Computed minimum optical phonon frequency, bulk modulus and mean nearest-neighbour distance for crystals of four elements

With SevenNet-l3i5 in SevenNet, the minimum optical phonon frequency, bulk modulus and mean nearest-neighbour distance were calculated for 16 crystals of four elements, and the table collects the results.

| crystal | min. optical phonon at Γ (cm⁻¹) | bulk modulus (GPa) | mean nearest-neighbour distance (Å) |
|---|---|---|---|
| AlGaIn2Sb4 (Pmm2) | 36.39 | 36.3 | 2.75 |
| TaNbW2Mo2 (Amm2) | 92.10 | 254.5 | 2.74 |
| Al3Ga2InSb6 (Cm) | 41.07 | 37.6 | 2.70 |
| NiCuAgSn (Pmn2_1) | 58.18 | 109.0 | 2.62 |
| AlGaInAs3 (P3m1) | 49.01 | 56.5 | 2.52 |
| PdPtSiGe (Pmn2_1) | 34.22 | 135.1 | 2.48 |
| FeNiRu2Si8 (R3m) | 72.69 | 148.7 | 2.35 |
| Be2Hg2SeS3 (P3m1) | 23.15 | 59.6 | 2.30 |
| Ba3HfSn2O9 (P-3m1) | 92.57 | 147.1 | 2.26 |
| Ba2TiSnO6 (Fm-3m) | 116.37 | 149.7 | 2.20 |
| BaHfFe2O6 (R3) | 108.21 | 108.8 | 2.06 |
| HfIrRu2O8 (P2/m) | 80.23 | 251.2 | 1.98 |
| LaScNb2O8 (C2) | 91.09 | 128.9 | 1.98 |
| ScGaSnO5 (P2/m) | 57.86 | 136.2 | 1.97 |
| HfSiGe2O8 (P2) | 113.41 | 215.0 | 1.84 |
| V2MnCuO7 (C2) | 48.58 | 50.3 | 1.78 |

Of the crystals listed, Ba2TiSnO6 has the highest minimum optical phonon frequency, at 116.37 cm⁻¹, and Be2Hg2SeS3 the lowest minimum optical phonon frequency, at 23.15 cm⁻¹. As a tendency, crystals whose minimum optical phonon frequency is higher also have a higher bulk modulus. A counterexample is BaHfFe2O6, whose minimum optical phonon frequency of 108.21 cm⁻¹ is higher than the 72.69 cm⁻¹ of FeNiRu2Si8, while its bulk modulus, 108.8 GPa, is lower than the 148.7 GPa found for FeNiRu2Si8. Averaged over the 3 crystals that contain barium, the minimum optical phonon frequency is 105.72 cm⁻¹, against 61.38 cm⁻¹ for the rest. Such calculations leave open whether each crystal here can actually be made, and a few are known only on paper.